Values of formation energy and lattice parameter a are given for 9 crystals of space group P4mm that contain iodine. All were calculated with rev-vdW-DF2 in VASP.

```
crystal	formation energy (eV/atom)	a (Å)
CaSn2PbI4F4	-1.98	4.12
GeSnI2O2	-1.01	3.73
ScInPI	-0.68	3.69
Fe2SeI2O	-0.54	3.82
Ta4PI	-0.23	3.39
AlInPI	-0.13	3.60
InFePI	0.12	3.09
W4PI	0.21	3.22
As4PI	0.25	3.54
```

- A larger lattice parameter a mostly goes with a lower formation energy in this set.
- Against the trend, As4PI, although its lattice parameter a (3.54 Å) is larger than that of InFePI (3.09 Å), has a formation energy of 0.25 eV/atom, which is higher than the 0.12 eV/atom of InFePI.
- Mean formation energy: -0.08 eV/atom for the 6 crystals that contain phosphorus, -1.18 eV/atom for the rest.